Here we look at 10 crystals of three elements. Their mean nearest-neighbour distance, band gap and density were calculated in SIESTA with BLYP, and the table below shows the results. The mean atomic mass in the table is not a result of the calculations, since it follows directly from the chemical formula.

```json
[
  {"crystal": "Ca2ZnPt", "structure": "Amm2", "mean nearest-neighbour distance (Å)": 2.881, "mean atomic mass (u)": 85.2, "band gap (eV)": 0.00, "density (g/cm³)": 5.49},
  {"crystal": "W2MoN3", "structure": "Amm2", "mean nearest-neighbour distance (Å)": 2.214, "mean atomic mass (u)": 84.3, "band gap (eV)": 0.00, "density (g/cm³)": 13.01},
  {"crystal": "Nb4AsP3", "structure": "C2", "mean nearest-neighbour distance (Å)": 2.595, "mean atomic mass (u)": 67.4, "band gap (eV)": 0.00, "density (g/cm³)": 6.45},
  {"crystal": "MgCdS2", "structure": "P3m1", "mean nearest-neighbour distance (Å)": 2.539, "mean atomic mass (u)": 50.2, "band gap (eV)": 1.83, "density (g/cm³)": 3.21},
  {"crystal": "BaTiO3", "structure": "cubic perovskite", "mean nearest-neighbour distance (Å)": 2.206, "mean atomic mass (u)": 46.6, "band gap (eV)": 1.68, "density (g/cm³)": 5.73},
  {"crystal": "HfV2H4", "structure": "I4_1/a", "mean nearest-neighbour distance (Å)": 1.854, "mean atomic mass (u)": 40.6, "band gap (eV)": 0.00, "density (g/cm³)": 7.91},
  {"crystal": "MgZn5O6", "structure": "Cm", "mean nearest-neighbour distance (Å)": 2.019, "mean atomic mass (u)": 37.3, "band gap (eV)": 1.29, "density (g/cm³)": 4.84},
  {"crystal": "HfSi2O6", "structure": "C222", "mean nearest-neighbour distance (Å)": 1.681, "mean atomic mass (u)": 36.7, "band gap (eV)": 4.92, "density (g/cm³)": 3.46},
  {"crystal": "Mg14AlSb", "structure": "P-6m2", "mean nearest-neighbour distance (Å)": 3.131, "mean atomic mass (u)": 30.6, "band gap (eV)": 0.00, "density (g/cm³)": 2.19},
  {"crystal": "ZrSiO4", "structure": "I4_1/a", "mean nearest-neighbour distance (Å)": 1.765, "mean atomic mass (u)": 30.6, "band gap (eV)": 3.99, "density (g/cm³)": 4.88}
]
```

Grouping the crystals gives the following means for the band gap: 2.97 eV for the 4 that contain oxygen, and 0.30 eV for the remainder. If you plot the band gap against the mean nearest-neighbour distance, most points follow a falling trend, so a larger mean nearest-neighbour distance usually means a smaller band gap. Contrary to this tendency, MgCdS2 has a larger mean nearest-neighbour distance than HfV2H4 (2.539 Å against 1.854 Å), while its band gap is larger (1.83 eV against 0.00 eV).

As is usual for BLYP, the calculated band gaps tend to be smaller than the measured ones. With BLYP, volumes tend to come out slightly larger than measured, so the resulting densities are slightly too low.